Boron-doped crystals compared by substitution energy, change in volume per atom and density of states near the Fermi level

Here 9 boron-doped crystals appear with their substitution energy, change in volume per atom and density of states near the Fermi level, each computed with r2SCAN using VASP.

```
crystal    crystal structure                     defect  substitution energy (eV)  change in volume (%)  DOS within 0.4 eV of the Fermi level (states/eV per atom)
ZrTiCN                  P4mm  B-doped, cell of 32 atoms                      0.90                  0.66                                                       0.23
ZrTa2C3                P-3m1  B-doped, cell of 36 atoms                      0.64                  0.52                                                       0.26
Si5Sn3                  P3m1  B-doped, cell of 32 atoms                      0.50                 −2.74                                                       0.08
CaN2                  I4/mmm  B-doped, cell of 24 atoms                     −0.09                  2.57                                                       0.44
Si2GeC                  P3m1  B-doped, cell of 32 atoms                     −1.05                  0.48                                                       0.09
ZrHfAl4C5                R3m  B-doped, cell of 33 atoms                      2.56                  1.38                                                       0.20
TiTaCN                   R3m  B-doped, cell of 28 atoms                      0.63                  0.62                                                       0.31
MoSi4C5                 P3m1  B-doped, cell of 40 atoms                      1.45                 −1.64                                                       0.18
TaNbCN                  P3m1  B-doped, cell of 36 atoms                      1.50                  0.63                                                       0.53
```

The change in volume per atom ranges from −2.74 % for B-doped Si5Sn3 to 2.57 % for B-doped CaN2. A larger change in volume per atom tends to go with a higher density of states near the Fermi level. B-doped ZrHfAl4C5 and B-doped TiTaCN go against this tendency: B-doped ZrHfAl4C5 has the larger change in volume per atom (1.38 % against 0.62 %), yet its density of states near the Fermi level is lower (0.20 states/eV per atom against 0.31 states/eV per atom). The mean change in volume per atom is −1.30 % for the 3 crystals that contain silicon and 1.06 % for all others.